## Crystals that contain cobalt compared by electron mean free path at 300 K, electron–phonon coupling constant, bulk modulus and Young's modulus

Calculated with PBEsol in the unnamed plane-wave code, the electron mean free path at 300 K, electron–phonon coupling constant, bulk modulus and Young's modulus of 7 crystals that contain cobalt are collected in the table below.

| crystal | electron mean free path at 300 K (nm) | electron–phonon coupling λ | bulk modulus (GPa) | Young's modulus (GPa) |
|---|---|---|---|---|
| TaAlCoPt (P4mm) | 10.32 | 0.2 | 230.3 | 285.7 |
| Al4CoNi2Rh (Pmmm) | 14.55 | 0.2 | 186.6 | 218.3 |
| TaCo6W (P-6m2) | 8.42 | 0.2 | 295.3 | 382.3 |
| AlCo2Ge2 (P-3m1) | 14.45 | 0.2 | 156.6 | 190.3 |
| Ta2Co (I4/mcm) | 3.49 | 0.5 | 240.3 | 227.6 |
| In2Co (I4/mcm) | 10.72 | 0.3 | 53.0 | 108.5 |
| Al4CoNi2Ir (Pmmm) | 13.90 | 0.2 | 194.6 | 231.1 |

Electron mean free path at 300 K ranges from 3.49 nm for Ta2Co up to 14.55 nm for Al4CoNi2Rh. Electron mean free path at 300 K and bulk modulus tend to move in opposite directions here, with some exceptions. One exception: Al4CoNi2Rh has the longer electron mean free path at 300 K (14.55 nm against 10.72 nm for In2Co), yet its bulk modulus (186.6 GPa) is higher than that of In2Co (53.0 GPa). For the 3 entries that contain tantalum, the mean electron mean free path at 300 K comes to 7.41 nm. For the rest it is 13.41 nm.